Density and volume per atom computed for crystals of space group R3

Table 1 gives calculated values of density and volume per atom for 12 crystals of space group R3. The calculations used r2SCAN and were run in VASP. The column of mean atomic masses is derived from the formulas, not from the calculations.

```
crystal     density (g/cm³)  volume per atom (Å³)  mean atomic mass (u)
Nb3AlPtMo3           10.053                 16.28                  98.6
In7As6P               5.425                 28.08                  91.7
ZnCd5Se4S2            5.243                 26.59                  84.0
Ta3MoO6              10.776                 11.32                  73.5
NbV3W2C3             10.068                 11.90                  72.2
LaFeBi2O6             7.868                 14.96                  70.9
ScInBi2O6             7.901                 14.16                  67.4
Al3Pd4Si              7.802                 14.23                  66.8
Ga2InN3               6.423                 12.77                  49.4
LaY2AlO6              5.391                 13.54                  44.0
MgZnSn2O6             6.264                 11.22                  42.3
ZnCdSi2O6             5.587                  9.81                  33.0
```

Across the table, the volume per atom is largest for In7As6P and smallest for ZnCdSi2O6. The two values are 28.08 Å³ and 9.81 Å³. In most cases, a higher mean atomic mass goes with a larger volume per atom. One exception concerns Ta3MoO6 and Al3Pd4Si. Of the two, Ta3MoO6 has the higher mean atomic mass, at 73.5 u compared with 66.8 u. Its volume per atom of 11.32 Å³ is nevertheless smaller than the 14.23 Å³ found for Al3Pd4Si. The mean volume per atom is 12.50 Å³ over the 6 crystals that contain oxygen. Over all other crystals it is 18.31 Å³.